**Table of calculated density of states near the Fermi level and Fermi velocity: crystals of two elements**

For 11 crystals of two elements, the density of states near the Fermi level and Fermi velocity were calculated with revPBE, using FLEUR. The results are given in the table below. Before these calculations, the structures were relaxed with PBE. The mean atomic mass in the table is not a result of the calculations. It follows directly from the formula.

| crystal | mean atomic mass (u) | DOS within 0.2 eV of the Fermi level (states/eV per atom) | mean Fermi velocity (×10⁵ m/s) |
|---|---|---|---|
| CoO (rock salt) | 37 | 1.973 | 1.0 |
| CaSi (rock salt) | 34 | 1.957 | 3.0 |
| TaRu (CsCl type) | 141 | 1.556 | 3.3 |
| TaP (NiAs type) | 106 | 0.360 | 3.7 |
| MnSb (NiAs type) | 88 | 0.940 | 3.8 |
| TaN (NiAs type) | 97 | 0.259 | 4.8 |
| LaS (rock salt) | 85 | 0.587 | 6.8 |
| AlNi (CsCl type) | 43 | 0.430 | 7.2 |
| LuH2 (fluorite) | 59 | 0.195 | 7.2 |
| CoSi2 (fluorite) | 38 | 0.350 | 7.4 |
| AlCu (P4/mmm) | 45 | 0.347 | 9.1 |

The Fermi velocity and the density of states near the Fermi level mostly move in opposite directions. A crystal with a higher Fermi velocity usually has a lower density of states near the Fermi level. Compare AlNi and TaN: the Fermi velocity is higher for AlNi (7.2 ×10⁵ m/s as opposed to 4.8 ×10⁵ m/s), yet the density of states near the Fermi level of AlNi is higher, at 0.430 states/eV per atom against 0.259 states/eV per atom. At the upper end of the Fermi velocity values is AlCu, with 9.1 ×10⁵ m/s. At the lower end is CoO, with 1.0 ×10⁵ m/s.